# Calculated outward shift of the neighbours, defect formation energy and maximum shift of a host atom of silicon vacancies in crystals that contain silicon

The table lists 9 silicon vacancies in crystals that contain silicon with their outward shift of the neighbours, defect formation energy and maximum shift of a host atom, calculated with MACE-MPA-0 in MACE 0.3.16.

| crystal | crystal structure | defect | mean outward shift of neighbours (Å) | defect formation energy (eV) | max. shift of a host atom (Å) |
|---|---|---|---|---|---|
| LuSi2 | P6/mmm | Si vacancy, cell of 35 atoms | -0.81 | -1.3 | 0.813 |
| Mg2SiSnN4 | I-4 | Si vacancy, cell of 39 atoms | 0.12 | 11.3 | 0.140 |
| CoNiSi2 | Pmn2_1 | Si vacancy (site 2 of 2), −1.5% biaxial strain in the (100) plane, cell of 31 atoms | -0.01 | 2.8 | 0.094 |
| Ge2SiN4 | R3m | Si vacancy (4-fold site), cell of 27 atoms | 0.15 | 8.2 | 0.167 |
| SiGe3 | Cm | Si vacancy (site 3 of 3), cell of 35 atoms | -0.26 | 2.1 | 0.268 |
| SiGe | R3m | Si vacancy (site 5 of 5), cell of 29 atoms | -0.29 | 2.3 | 0.347 |
| SiO2 | rutile | Si vacancy, cell of 23 atoms | 0.11 | 5.1 | 0.148 |
| WMoSi4 | P2_1/m | Si vacancy (next to 3 Mo, 5 Si and 2 W), cell of 23 atoms | -0.02 | 2.0 | 0.099 |
| Si | Cmcm | Si vacancy (site 3 of 3), cell of 35 atoms | -0.17 | 2.5 | 0.255 |

The defect formation energy of the Si vacancy in Mg2SiSnN4, 11.3 eV, is the highest defect formation energy in the table. At the other end stands the Si vacancy in LuSi2 with -1.3 eV. Crystals with a larger outward shift of the neighbours mostly have a higher defect formation energy as well. An exception is the Si vacancy in WMoSi4: its outward shift of the neighbours is larger than that of the Si vacancy in SiGe (-0.02 Å against -0.29 Å), yet its defect formation energy is lower (2.0 eV against 2.3 eV).